Below are the density of states near the Fermi level and work function of 8 films that contain magnesium. All values come from PBEsol calculations run in GPAW.

| crystal | crystal structure | film | DOS within 0.2 eV of the Fermi level (states/eV per atom) | work function (eV) |
|---|---|---|---|---|
| MgAlPd2(110) | – | 9 Å, Mg at the surface | 0.336 | 4.13 |
| Mg3Sc2B10(10-11) | – | 11 Å, Sc at the surface | 0.245 | 3.76 |
| Mg3Sn(0001) | – | 10 Å, Mg at the surface | 0.362 | 3.69 |
| LiMgPb2(100) | – | 11 Å, Li at the surface | 0.524 | 3.67 |
| MgB2(10-11) | – | 11 Å, Mg at the surface | 0.267 | 3.61 |
| Mg2Hg(100) | Pnma | 9.2 Å | 0.353 | 3.58 |
| YMg2(10-10) | P6_3/mmc | 15.6 Å | 1.118 | 3.39 |
| Ba4Mg7In(10-10) | – | 11 Å, In at the surface | 0.932 | 2.51 |

The highest density of states near the Fermi level in the table belongs to YMg2(10-10), at 1.118 states/eV per atom, and the lowest to Mg3Sc2B10(10-11), at 0.245 states/eV per atom. In general, the work function is smaller where the density of states near the Fermi level is higher, with some exceptions. The trend does not hold for Mg3Sn(0001) and MgB2(10-11). Although Mg3Sn(0001) has the higher density of states near the Fermi level (0.362 states/eV per atom against 0.267 states/eV per atom), its work function is larger: 3.69 eV against 3.61 eV.